# Crystals of three elements: effective electron mass, band gap and effective hole mass

mTASK calculations in VASP gave the effective electron mass, band gap and effective hole mass listed here for 11 crystals of three elements. The geometries used here were relaxed with r2SCAN beforehand.

| crystal | structure | electron mass (mₑ) | band gap (eV) | hole mass (mₑ) |
|---|---|---|---|---|
| Mg3Hg2Te5 | I-4m2 | 0.24 | 1.53 | 0.44 |
| Mg4SeO3 | Pm-3m | 0.32 | 6.05 | 0.77 |
| CuInS2 | P-4m2 | 0.17 | 0.94 | 0.44 |
| In2SeS2 | Imm2 | 0.30 | 1.77 | 1.12 |
| MgZnSe2 | R3m | 0.22 | 3.51 | 0.50 |
| In3Sb2P | Imm2 | 0.04 | 0.48 | 0.08 |
| CoPtBr6 | R-3 | 0.97 | 1.29 | 2.08 |
| Ca3SiO | Imma | 0.18 | 0.98 | 0.19 |
| Al2CO | I-42d | 0.35 | 2.92 | 1.27 |
| Sn2SO3 | R-3m | 0.38 | 3.44 | 2.72 |
| ZnSiO3 | R3c | 0.35 | 5.72 | 1.87 |

Effective hole mass and effective electron mass mostly rise together: a larger effective hole mass usually means a larger effective electron mass. CuInS2 and Ca3SiO are an exception. With 0.44 mₑ against 0.19 mₑ, CuInS2 has the larger effective hole mass, yet its effective electron mass of 0.17 mₑ is smaller than the 0.18 mₑ of Ca3SiO.